Below are 6 single layers with their band gap, electron affinity and ionisation energy, calculated with HISS using the unnamed plane-wave code. The structures come from an earlier relaxation with r2SCAN+rVV10.

| crystal | band gap (eV) | electron affinity (eV) | ionisation energy (eV) |
|---|---|---|---|
| PbO | 3.74 | 1.8 | 5.6 |
| Ag2WSe4 | 2.09 | 3.8 | 5.8 |
| ZnMoO4 | 5.18 | 4.3 | 9.5 |
| PdN2O6 | 4.83 | 4.3 | 9.2 |
| Sn3Se3S | 0.91 | 4.4 | 5.3 |
| CoMoTeO6 | 4.30 | 4.5 | 8.8 |

On the whole, the ionisation energy and the band gap rise together, though not in every case. Ag2WSe4 and PbO are an exception. Ag2WSe4 has a higher ionisation energy than PbO (5.8 eV and 5.6 eV), but a smaller band gap (2.09 eV and 3.74 eV). The range of band gap runs from 0.91 eV for Sn3Se3S up to 5.18 eV for ZnMoO4.